We begin with a table of 11 zinc vacancies in crystals that contain oxygen. It shows the maximum atomic spin moment and maximum gap near the Fermi level of each crystal, calculated in VASP with HSE06. All structures had been relaxed beforehand, using PBEsol.

| crystal | crystal structure | defect | max. spin moment of an atom (μB) | max. gap near the Fermi level (eV) |
|---|---|---|---|---|
| ZnNi3O4 | R-3m | Zn vacancy, cell of 31 atoms | 1.680 | 3.316 |
| Zn4SiSnO8 | I-4 | Zn vacancy, cell of 27 atoms | 0.657 | 2.410 |
| MgZn3O4 | Amm2 | Zn vacancy (site 1 of 2), cell of 31 atoms | 0.509 | 1.671 |
| MgZnO2 | P3m1 | Zn vacancy (site 1 of 2), cell of 31 atoms | 0.475 | 2.460 |
| MgZnCd2O4 | P3m1 | Zn vacancy, cell of 31 atoms | 0.466 | 0.704 |
| Mg2ZnCdO4 | P3m1 | Zn vacancy, cell of 31 atoms | 0.456 | 1.525 |
| ZnAl2O4 | spinel | Zn vacancy, cell of 27 atoms | 0.419 | 4.177 |
| Mg2Zn3O5 | R3m | Zn vacancy (site 3 of 3), cell of 29 atoms | 0.405 | 2.112 |
| ZnCdSnO4 | Imma | Zn vacancy, cell of 27 atoms | 0.384 | 1.598 |
| Mg2ZnO3 | Immm | Zn vacancy, +1.5% biaxial strain in the (001) plane, cell of 29 atoms | 0.294 | 4.293 |
| MgZn2O3 | C2/m | Zn vacancy (site 2 of 2), cell of 23 atoms | 0.240 | 3.016 |

The maximum atomic spin moment does not follow the maximum gap near the Fermi level in any clear way here. Among these crystals, the maximum gap near the Fermi level is largest for the Zn vacancy in Mg2ZnO3 and smallest for the Zn vacancy in MgZnCd2O4, with values of 4.293 eV and 0.704 eV respectively.